What we had here were 12 crystals that contain strontium, and for each of them we calculated the volume per atom and maximum zone-centre phonon frequency without LO shift with PBE, using VASP 6.6.1.

| crystal | structure | volume per atom (Å³) | max. phonon at Γ, no LO shift (cm⁻¹) |
|---|---|---|---|
| SrHfAl2O6 | R32 | 10.48 | 761.9 |
| Sr2AlSbO6 | Fm-3m | 12.14 | 780.1 |
| SrRuO3 | cubic perovskite | 12.48 | 560.4 |
| Sr2TiSnO6 | P4/mmm | 13.07 | 764.1 |
| Sr2TiPbO6 | Fm-3m | 13.86 | 758.3 |
| Ba2SrZr3O9 | P4/mmm | 14.98 | 740.1 |
| SrF2 | Pnma | 15.39 | 354.5 |
| Sr3CdF8 | Pm-3m | 16.02 | 350.8 |
| BaSrCuO3 | C2/m | 16.33 | 482.6 |
| BaSrF4 | P4/mmm | 18.71 | 325.4 |
| SrLi4S2Br2 | P4/mmm | 23.89 | 456.0 |
| SrS | rock salt | 27.84 | 173.2 |

When we lined up volume per atom against maximum zone-centre phonon frequency without LO shift, the crystals with a larger volume per atom mostly had a lower maximum zone-centre phonon frequency without LO shift, though not in every case. Sr2TiPbO6 and SrRuO3 were among the cases that broke the trend. With 13.86 Å³, Sr2TiPbO6 had a volume per atom that was larger than the 12.48 Å³ of SrRuO3, and still its maximum zone-centre phonon frequency without LO shift of 758.3 cm⁻¹ was higher than the 560.4 cm⁻¹ of SrRuO3. Among the 7 crystals that contain oxygen, the average volume per atom was 13.33 Å³, against 20.37 Å³ among all the others.